## Crystals of space group I-4m2 compared by density and volume per atom

We calculated the density and volume per atom of 19 crystals of space group I-4m2 with PBE+D3(BJ), using VASP 6.6.1, and collect the values below. The mean atomic mass listed here is derived from the formula rather than calculated.

| crystal | mean atomic mass (u) | density (g/cm³) | volume per atom (Å³) |
|---|---|---|---|
| Al3As2P | 44 | 3.3 | 21.886 |
| Ti2CO2 | 28 | 3.7 | 12.551 |
| V2CO2 | 29 | 4.1 | 11.907 |
| Al2BAs3 | 48 | 4.1 | 19.579 |
| Al2InAs3 | 66 | 4.4 | 24.532 |
| InP | 73 | 4.7 | 25.604 |
| In3SbP2 | 88 | 5.1 | 28.567 |
| GaIn2As2P | 80 | 5.2 | 25.619 |
| SiSn2O2 | 60 | 5.3 | 18.801 |
| Cd2HgI3Br3 | 116 | 5.8 | 33.382 |
| Ti2AlPd3Cl2 | 64 | 5.8 | 18.279 |
| GaIn2As2N | 77 | 5.8 | 21.915 |
| GeSn3C2 | 75 | 6.3 | 19.785 |
| Sn2CO2 | 56 | 6.4 | 14.564 |
| Mg2BiSbN4 | 54 | 7.3 | 12.338 |
| AlPd3Bi2Cl2 | 104 | 8.0 | 21.782 |
| MgZnBiSbN4 | 60 | 8.0 | 12.362 |
| AlPd3Bi2I2 | 127 | 8.6 | 24.519 |
| Pb2CO2 | 92 | 9.2 | 16.544 |

The volume per atom is largest for Cd2HgI3Br3 at 33.382 Å³ and smallest for V2CO2 at 11.907 Å³. In most pairs of crystals, the one with the larger volume per atom also has the higher mean atomic mass.

Compare Al3As2P and Pb2CO2: the volume per atom is 21.886 Å³ for Al3As2P and 16.544 Å³ for Pb2CO2, while the mean atomic mass is 44 u and 92 u. Against the tendency, the mean atomic mass of Al3As2P is lower. With volumes per atom of 21.886 Å³ and 21.782 Å³, Al3As2P and AlPd3Bi2Cl2 are close in volume per atom. Their mean atomic masses differ clearly, at 44 u and 104 u. Crystals that contain oxygen (5 in the table) reach a mean volume per atom of 14.873 Å³, compared with 22.154 Å³ for the rest.